Table of crystals that contain oxygen with net spin moment per atom and band gap on the k-point mesh

This table holds net spin moment per atom and band gap on the k-point mesh of 20 crystals that contain oxygen. None of it is measured. I calculated everything with PBE+U in VASP. Zero stands for any gap under 0.1 eV.

| crystal | net moment per atom (μB) | gap on the k-point mesh (eV) |
|---|---|---|
| Ba2FeB2O6 (P2_1/c) | 0.364 | 3.48 |
| SrGd2Sc2O7 (I4/mmm) | 1.167 | 3.46 |
| La2Mn2SiO7 (P2_12_12) | 0.000 | 2.91 |
| TiAlFeO5 (Cmc2_1) | 0.625 | 2.21 |
| Na2V3O8 (P4bm) | 0.077 | 1.99 |
| V2NiO3F6 (Cc) | 0.167 | 1.98 |
| Li8MnO6 (R-3) | 0.200 | 1.97 |
| Sr4Fe6TeO16 (Fmm2) | 0.000 | 1.86 |
| ScIn2Fe3O9 (Cmc2_1) | 0.000 | 1.66 |
| Ca3VMnO6 (R-3c) | 0.364 | 1.31 |
| Sr3CrCdO6 (R-3c) | 0.000 | 1.21 |
| Na4Li2Mn3O6 (C2/c) | 0.000 | 1.15 |
| Sr3V2O5F2 (I4/mmm) | 0.000 | 1.10 |
| Li5V4FeO10 (R-3m) | 0.050 | 0.95 |
| Tl2Co2O3 (P4_32_12) | 0.000 | 0.85 |
| Cr2SnO4 (Ama2) | 0.857 | 0.63 |
| NaLaMnO4 (P4/nmm) | 0.429 | 0.00 |
| Mn3Zn2SbO8 (P6_3mc) | 0.000 | 0.00 |
| SrV2Ru2O9 (Cmc2_1) | 0.032 | 0.00 |
| Sr7MnIr2O12 (R32) | 0.137 | 0.00 |

Compare Ba2FeB2O6 and SrGd2Sc2O7: band gap on the k-point mesh 3.48 eV and 3.46 eV, nearly equal. Net spin moment per atom 0.364 μB and 1.167 μB, clearly apart. I find no clear relation between the band gap on the k-point mesh and the net spin moment per atom in this table.